Exercise on crystals of space group Cmmm: minimum direct gap, transverse speed of sound and mean nearest-neighbour distance

Using VASP 6.6.1 at the PBE level, we computed the minimum direct gap, transverse speed of sound and mean nearest-neighbour distance of 10 crystals of space group Cmmm. The table collects these results. No calculation is behind the mean atomic mass. The formula of each crystal determines it.

| crystal | minimum direct gap (eV) | transverse speed of sound (km/s) | mean nearest-neighbour distance (Å) | mean atomic mass (u) |
|---|---|---|---|---|
| Mg5ZnO6 | 3.62 | 5.2 | 2.121 | 23.6 |
| Si3GeO8 | 3.55 | 6.2 | 1.791 | 23.7 |
| YTaO4 | 2.69 | 3.4 | 2.039 | 55.6 |
| ScTaO4 | 2.56 | 3.8 | 2.013 | 48.3 |
| LuNbO4 | 2.35 | 3.5 | 2.028 | 55.3 |
| YAl3N4 | 1.75 | 5.4 | 2.093 | 28.2 |
| SiGeSn2O8 | 1.10 | 4.3 | 1.882 | 38.8 |
| TaSbO4 | 1.02 | 2.9 | 2.046 | 61.1 |
| Mg5ZnSe6 | 0.76 | 3.0 | 2.726 | 55.1 |
| VAlO4 | 0.22 | 5.3 | 1.881 | 23.7 |

The transverse speed of sound is highest for Si3GeO8, at 6.2 km/s, and lowest for TaSbO4, at 2.9 km/s. In most cases, the crystal with the higher transverse speed of sound has the lower mean atomic mass. Compare YAl3N4 with Mg5ZnO6. Although YAl3N4 has the higher transverse speed of sound of the two (5.4 km/s against 5.2 km/s), its mean atomic mass of 28.2 u is higher than the 23.6 u of Mg5ZnO6. Split the table into the 3 crystals that contain tantalum and the rest. The mean transverse speed of sound is 3.4 km/s in the first group and 4.7 km/s in the second.